The table below gives the minimum optical phonon frequency, mean nearest-neighbour distance, maximum zone-centre phonon frequency without LO shift and elastic constant C33 of 11 crystals of space group P6_3/mmc. All values were obtained from PET-MAD-S 1.6 calculations carried out in UPET 0.3.1.

```
crystal	min. optical phonon at Γ (cm⁻¹)	mean nearest-neighbour distance (Å)	max. phonon at Γ, no LO shift (cm⁻¹)	C33 (GPa)
K2HgAs	31.02	3.25	140	33.6
ThCd3	19.40	3.15	144	121.2
BaZrTe3	-45.95	3.10	230	64.3
Ti3AlGe2	63.40	2.58	364	153.3
MgHfSi	133.54	2.72	390	195.1
Zr2RuSi	70.70	2.71	392	218.9
Li9Ge4	35.64	2.58	422	111.3
Hf4AlN3	39.59	2.33	543	278.3
Zr3C2	-27.32	2.28	583	293.2
LiBeAs	71.75	2.41	617	58.1
Ti4SiC3	74.85	2.19	668	345.6
```

A higher elastic constant C33 is, on the whole, accompanied by a smaller mean nearest-neighbour distance. MgHfSi and LiBeAs depart from this pattern: with 195.1 GPa against 58.1 GPa, MgHfSi has the higher elastic constant C33, yet its mean nearest-neighbour distance of 2.72 Å is larger than the 2.41 Å found for LiBeAs. Averaged over the 3 crystals that contain silicon, the elastic constant C33 is 253.2 GPa. For the other crystals the mean is 139.2 GPa. Of the crystals considered, Ti4SiC3 has the highest elastic constant C33, at 345.6 GPa, whereas K2HgAs, at 33.6 GPa, has the lowest.

By convention, imaginary phonon frequencies are reported here as negative numbers, and their appearance signals that the structure is not stable in this form.